## Computed density, formation energy and mean nearest-neighbour distance across crystals that contain tantalum

Below are the density, formation energy and mean nearest-neighbour distance for 18 crystals that contain tantalum, calculated with r2SCAN as implemented in VASP 6.6.1. The mean atomic mass column comes straight from the chemical formula rather than from the calculations.

```
crystal      structure  density (g/cm³)  formation energy (eV/atom)  mean nearest-neighbour distance (Å)  mean atomic mass (u)
Ba2TiTaO6       P4/mmm             7.47                      -3.358                                2.173                 59.95
NaLiTa2O6         Cmmm             6.96                      -2.893                                2.069                 48.78
Ta3VO10           Amm2             5.48                      -2.847                                1.821                 53.84
RbTa2O5           Cmmm             8.60                      -2.845                                2.109                 65.92
HfTaSiO6          Imm2             9.23                      -2.722                                1.991                 53.72
TiTaNbN3          P3m1             9.75                      -1.391                                2.157                 60.62
TaVN2             Imm2            11.04                      -1.336                                2.119                 64.98
TiTaCN             R3m            10.13                      -1.271                                2.164                 63.71
HfTaC2            P2/m            13.59                      -0.995                                2.256                 95.87
Ti2Ta2AlRu5       Amm2            11.12                      -0.713                                2.642                 99.00
Ta3VC2            P3m1            13.01                      -0.652                                2.145                102.97
TaNb2VC2            Cm             9.20                      -0.603                                2.120                 73.62
Ta2W4C3N3           Cm            15.41                      -0.572                                2.191                 97.94
TiTa2Mo2C5      I4/mmm            10.31                      -0.486                                2.153                 66.17
Ta2Al3C4      P6_3/mmc             8.13                      -0.410                                2.051                 54.54
Ta6SiGe           Pm-3            14.62                      -0.237                                2.622                148.30
TiTaC2           P-6m2             8.93                      -0.185                                2.202                 63.21
Ta5Mo3          P4/mmm            14.53                      -0.163                                2.769                149.07
```

Ta2W4C3N3 has the highest density in the table at 15.41 g/cm³, while Ta3VO10 has the lowest at 5.48 g/cm³. On the whole, a higher mean atomic mass goes along with a higher density in this set. The trend breaks for RbTa2O5 relative to TiTaNbN3, where a higher mean atomic mass (65.92 u rather than 60.62 u) comes with a density that is lower, namely 8.60 g/cm³ rather than 9.75 g/cm³. What makes RbTa2O5 the less dense crystal, despite its heavier atoms, is its volume per atom of 12.7 Å³, compared with 10.3 Å³ for TiTaNbN3. Since density is mean atomic mass over volume per atom, the larger volume is the reason. Despite a very similar mean atomic mass, 99.00 u and 97.94 u, the density of Ti2Ta2AlRu5 (11.12 g/cm³) is clearly different from that of Ta2W4C3N3 (15.41 g/cm³).

Whether all of these crystals can actually be made is not something these calculations can answer, and some have so far existed only on paper.